**Point defects in crystals that contain nickel, density of states near the Fermi level and defect formation energy**

For 15 point defects in crystals that contain nickel, we calculated the density of states near the Fermi level and defect formation energy with r2SCAN, using the unnamed plane-wave code. The results are collected in the following table.

| crystal | crystal structure | defect | DOS within 0.4 eV of the Fermi level (states/eV per atom) | defect formation energy (eV) |
|---|---|---|---|---|
| NiPtSi2 | Pmc2_1 | Si vacancy (next to 4 Ni, 2 Pt and 2 Si), cell of 31 atoms | 0.240 | 1.224 |
| CaNi3O4 | Pm-3n | Ca vacancy, cell of 31 atoms | 0.272 | 6.559 |
| Ni3PtSi4 | Pm | Pt-on-Ni antisite (site 3 of 3), cell of 32 atoms | 0.276 | −0.387 |
| CaHfNi2C2 | P-4m2 | Hf vacancy, cell of 23 atoms | 0.413 | 5.668 |
| ZrNiRuSi2 | I-4m2 | Ru vacancy, cell of 24 atoms | 0.430 | 1.432 |
| GaNi7P2 | I4/mmm | Ni vacancy (12-fold site), cell of 49 atoms | 0.506 | 0.932 |
| LiNi2P2 | I4/mmm | P vacancy, cell of 24 atoms | 0.518 | 2.640 |
| Ni3S4 | Fd-3m | Ni vacancy (4-fold site), cell of 27 atoms | 0.529 | 1.462 |
| NiBi | NiAs type | Ni vacancy, cell of 31 atoms | 0.612 | 0.040 |
| Ti5Ni4P4 | I4/m | Ti vacancy (11-fold site), cell of 25 atoms | 0.672 | 3.231 |
| VNi3 | I4/mmm | H interstitial, cell of 37 atoms | 0.720 | 0.159 |
| TiAlNi2 | Heusler | Ni vacancy, cell of 31 atoms | 0.746 | 1.298 |
| Mg3HfNi8 | R3m | Ni vacancy (site 1 of 4), cell of 35 atoms | 0.836 | 1.784 |
| Co5Ni4 | I4/mmm | Co vacancy (next to 6 Co and 6 Ni), cell of 26 atoms | 0.968 | 1.816 |
| TiNi5 | F-43m | Ni-on-Ti antisite, cell of 24 atoms | 1.250 | 2.042 |

The highest defect formation energy in the table belongs to the Ca vacancy in CaNi3O4, with 6.559 eV, and the lowest to the Pt-on-Ni antisite in Ni3PtSi4, with −0.387 eV. In this table, the defect formation energy and the density of states near the Fermi level show no clear relation. The defect energies are for neutral defects, with atoms exchanged with the pure elements.